Listed are 10 crystals of space group P4/mmm together with their mean nearest-neighbour distance and density. The numbers come from calculations with PBE, run in Quantum ESPRESSO. No calculation is behind the mean atomic mass. It is fixed by the composition given in the formula.

```json
[
  {"crystal": "NbFePb2O6", "mean atomic mass (u)": 65.9, "mean nearest-neighbour distance (Å)": 2.1324, "density (g/cm³)": 8.37},
  {"crystal": "Sn2TeS", "mean atomic mass (u)": 99.3, "mean nearest-neighbour distance (Å)": 3.0779, "density (g/cm³)": 5.64},
  {"crystal": "MnPd", "mean atomic mass (u)": 80.7, "mean nearest-neighbour distance (Å)": 2.7171, "density (g/cm³)": 9.05},
  {"crystal": "TiPbSO2", "mean atomic mass (u)": 63.8, "mean nearest-neighbour distance (Å)": 2.2504, "density (g/cm³)": 6.75},
  {"crystal": "CsRbBrCl", "mean atomic mass (u)": 83.4, "mean nearest-neighbour distance (Å)": 3.5137, "density (g/cm³)": 3.15},
  {"crystal": "Hf2InAuO6", "mean atomic mass (u)": 76.5, "mean nearest-neighbour distance (Å)": 2.1918, "density (g/cm³)": 9.38},
  {"crystal": "NaLiH2", "mean atomic mass (u)": 8.0, "mean nearest-neighbour distance (Å)": 2.2472, "density (g/cm³)": 1.16},
  {"crystal": "LiCuI2", "mean atomic mass (u)": 81.1, "mean nearest-neighbour distance (Å)": 2.9158, "density (g/cm³)": 5.39},
  {"crystal": "Mg4SiGe", "mean atomic mass (u)": 33.0, "mean nearest-neighbour distance (Å)": 2.7637, "density (g/cm³)": 2.52},
  {"crystal": "AuPd", "mean atomic mass (u)": 151.7, "mean nearest-neighbour distance (Å)": 2.8598, "density (g/cm³)": 15.20}
]
```

Of all entries, CsRbBrCl has the largest mean nearest-neighbour distance (3.5137 Å) and NbFePb2O6 has the smallest mean nearest-neighbour distance (2.1324 Å). Looking down the table, you will see that a larger mean nearest-neighbour distance mostly comes with a higher mean atomic mass, although not in every case. Hf2InAuO6 runs against this trend. Its mean atomic mass is higher than that of Mg4SiGe (76.5 u against 33.0 u), yet its mean nearest-neighbour distance is smaller (2.1918 Å against 2.7637 Å).

As a rule, PBE overestimates volumes slightly. The densities are therefore slightly lower than measured ones.